Comparing volume per atom and density across crystals that contain titanium

In this section we compare 9 crystals that contain titanium. With RPBE+D4 in VASP 6.6.1, we calculate their volume per atom and density, which the table lists. The column for mean atomic mass needs no calculation, since the formula alone determines it.

```
crystal,structure,volume per atom (Å³),mean atomic mass (u),density (g/cm³)
TiTe2,CdI2 type,25.13,101,6.7
TiSe2,CdI2 type,20.48,69,5.6
TiAl,CsCl type,15.80,37,3.9
TiSi2,Fddd,13.54,35,4.3
BaTiO3,P4mm,13.36,47,5.8
TiCo,CsCl type,13.04,53,6.8
TiO2,C2/m,10.95,27,4.0
TiC,rock salt,9.92,30,5.0
TiB2,P6/mmm,8.14,23,4.7
```

Of all the crystals here, TiTe2 shows the largest volume per atom, at 25.13 Å³, while TiB2 shows the smallest volume per atom, at 8.14 Å³. As a rule, the table shows a larger volume per atom for crystals whose mean atomic mass is higher. Compared with TiAl, TiCo goes against the trend. It has a higher mean atomic mass, 53 u instead of 37 u, and still its volume per atom of 13.04 Å³ is smaller than the 15.80 Å³ of TiAl.